## Computed net spin moment per atom, density of states near the Fermi level and work function for single layers

The table lists net spin moment per atom, density of states near the Fermi level and work function for 9 single layers, calculated with vdW-DF-cx in SIESTA.

| crystal | net moment per atom (μB) | DOS within 0.2 eV of the Fermi level (states/eV per atom) | work function (eV) |
|---|---|---|---|
| VPt2S6 | 0.11 | 0.41 | 5.766 |
| VSnS4 | 0.11 | 0.43 | 5.869 |
| VMoSe4 | 0.12 | 0.55 | 5.509 |
| VPt2Se6 | 0.13 | 0.60 | 5.346 |
| Mn2FeO6 | 0.89 | 0.65 | 7.257 |
| V2FeO6 | 0.49 | 0.71 | 6.660 |
| FeNiBr4 | 1.00 | 0.78 | 5.336 |
| NiCuBr4 | 0.46 | 0.81 | 6.070 |
| CoO2 | 0.29 | 0.84 | 7.707 |

Of all entries, CoO2 shows the highest density of states near the Fermi level (0.84 states/eV per atom) and VPt2S6 the lowest (0.41 states/eV per atom). Density of states near the Fermi level and net spin moment per atom tend to rise together: where density of states near the Fermi level is higher, net spin moment per atom is usually larger. The tendency does not hold for CoO2 and Mn2FeO6. Despite a higher density of states near the Fermi level (0.84 states/eV per atom against 0.65 states/eV per atom), CoO2 has a smaller net spin moment per atom, 0.29 μB against 0.89 μB. Mean density of states near the Fermi level: 0.54 states/eV per atom for the 5 crystals that contain vanadium, 0.77 states/eV per atom for the rest.